## Lattice parameter a and band gap of crystals of space group Cmmm that contain oxygen

The lattice parameter a and band gap shown below were computed for 15 crystals of space group Cmmm that contain oxygen using LDA in GPAW. The mean atomic mass listed in the table follows from the formula alone and was not computed.

```
crystal	mean atomic mass (u)	a (Å)	band gap (eV)
ZrSnO4	45.66	6.717	2.339
VMnO4	28.31	6.236	0.000
Si3SnO8	27.58	6.001	3.690
Mg6ZnCdO8	28.23	6.011	1.961
VCrO4	27.82	6.237	0.000
VFeO4	28.46	6.213	0.000
NaSrTa2O6	56.85	7.817	0.000
HfSnO4	60.20	6.716	2.469
VCoO4	28.98	6.109	0.000
GePbO4	57.30	6.560	0.000
CoPt3O6	74.02	6.907	0.000
ZrHfO4	55.62	6.767	3.728
HfTiO4	48.39	6.576	2.159
ZrGeO4	37.98	6.482	1.421
ZrSiO4	30.55	6.319	1.469
```

In the sequence ZrSiO4 1.469 eV, ZrGeO4 1.421 eV, ZrSnO4 2.339 eV, where only one element changes down a group, the band gap rises at some steps and falls at others. Within this table, the lattice parameter a and the band gap show no clear relation to each other.